The table lists the net spin moments per atom of 6 crystals that contain copper, calculated with PBE in ABINIT. These calculations were performed on structures previously relaxed with PBEsol. Unlike the other columns, the mean atomic mass was derived from the chemical formula rather than from the calculations.

| crystal | structure | mean atomic mass (u) | net moment per atom (μB) |
|---|---|---|---|
| TiCu | CsCl type | 56 | 0.433 |
| CuRh | CsCl type | 83 | 0.473 |
| CuH2SO5 | P-1 | 20 | 0.000 |
| ZnCuH4S2O10 | P-1 | 20 | 0.000 |
| CoCu | CsCl type | 61 | 0.732 |
| NiCu | CsCl type | 61 | 0.099 |

A tendency was seen for the mean atomic mass to be higher in crystals with a larger net spin moment per atom. An exception was TiCu, whose net spin moment per atom of 0.433 μB exceeded the 0.099 μB of NiCu, while its mean atomic mass of 56 u was lower than the 61 u of NiCu.